For 14 silicon vacancies, the table gives the outward shift of the neighbours and maximum shift of a host atom as obtained from SevenNet-0 calculations carried out with SevenNet.

| crystal | crystal structure | defect | mean outward shift of neighbours (Å) | max. shift of a host atom (Å) |
|---|---|---|---|---|
| Y3Si2F | P-4m2 | Si vacancy, cell of 23 atoms | −0.1 | 0.797 |
| Si11Ge | Cm | Si vacancy (site 9 of 11), cell of 35 atoms | −0.2 | 0.268 |
| ZrTiSi4 | F222 | Si vacancy (next to 9 Si, 3 Ti and 2 Zr), cell of 35 atoms | −0.1 | 1.185 |
| MgSiO3 | Pnma | Si vacancy, cell of 39 atoms | 0.1 | 0.400 |
| Si5Ge3 | P3m1 | Si vacancy (site 4 of 5), cell of 31 atoms | −0.2 | 0.208 |
| Si3Ge2SnN8 | C2 | Si vacancy (site 2 of 2), cell of 27 atoms | 0.1 | 0.332 |
| Si7Ge | Pm | Si vacancy (site 3 of 7), cell of 31 atoms | −0.2 | 0.271 |
| SiC | P6_3mc | Si vacancy (site 1 of 2), cell of 31 atoms | 0.1 | 0.161 |
| Si3Ge3N8 | Pm | Si vacancy (site 1 of 3), cell of 27 atoms | 0.1 | 0.364 |
| HfSi | Pnma | Si vacancy, cell of 31 atoms | 0.0 | 0.102 |
| Si5Ge7 | Cm | Si vacancy (site 4 of 5), cell of 35 atoms | −0.5 | 2.053 |
| Pt2Si | Fmmm | Si vacancy, +1.2% biaxial strain in the (110) plane, cell of 23 atoms | 0.0 | 0.044 |
| SiGe | Imm2 | Si vacancy (site 3 of 5), cell of 31 atoms | −0.2 | 0.274 |
| Si3Ge | R3m | Si vacancy (next to 1 Ge and 3 Si), cell of 27 atoms | −0.2 | 0.316 |

No clear trend links the maximum shift of a host atom to the outward shift of the neighbours among the entries listed. The maximum shift of a host atom ranges from 0.044 Å for the Si vacancy in Pt2Si to 2.053 Å for the Si vacancy in Si5Ge7.